Crystals that contain oxygen: mean nearest-neighbour distance, minimum optical phonon frequency and band gap

12 crystals that contain oxygen are listed below with their mean nearest-neighbour distance, minimum optical phonon frequency and band gap. All values were calculated with PBEsol in VASP.

```
crystal    structure  mean nearest-neighbour distance (Å)  min. optical phonon at Γ (cm⁻¹)  band gap (eV)
ZnCuO2          R-3m                               2.1195                              -99          0.000
LuInO3          R-3c                               2.0671                             -144          1.305
LaZrNO2         Pmma                               2.1432                             -238          1.310
Cs2HgS2O6       R-3m                               1.9080                               64          1.574
RbHf2GaO6     P4/mmm                               2.0635                               75          1.649
CeO2          rutile                               2.2454                               59          2.093
VAlO4           Cmcm                               1.7392                              180          3.115
RbLaO2          R-3m                               2.5761                               62          3.350
Zr3TiO8        P-43m                               1.9968                              143          3.414
BaCaHf2O6      Fm-3m                               2.2257                             -184          3.562
Al2O3          P-3m1                               1.8622                              113          4.590
MgSO4            I-4                               1.5527                               81          5.666
```

RbLaO2 has the largest mean nearest-neighbour distance in the table (2.5761 Å), and MgSO4 has the smallest mean nearest-neighbour distance (1.5527 Å). Where the minimum optical phonon frequency is higher, the mean nearest-neighbour distance is usually smaller. RbLaO2 runs against this: its minimum optical phonon frequency is higher than that of LuInO3 (62 cm⁻¹ against -144 cm⁻¹), yet its mean nearest-neighbour distance is larger (2.5761 Å against 2.0671 Å). CeO2 compared with LaZrNO2 is an exception too. Although the minimum optical phonon frequency of CeO2 is higher (59 cm⁻¹ against -238 cm⁻¹), its mean nearest-neighbour distance is larger: 2.2454 Å against 2.1432 Å. Where the phonon table gives a negative frequency, the frequency is imaginary, and the structure is not stable in the form computed.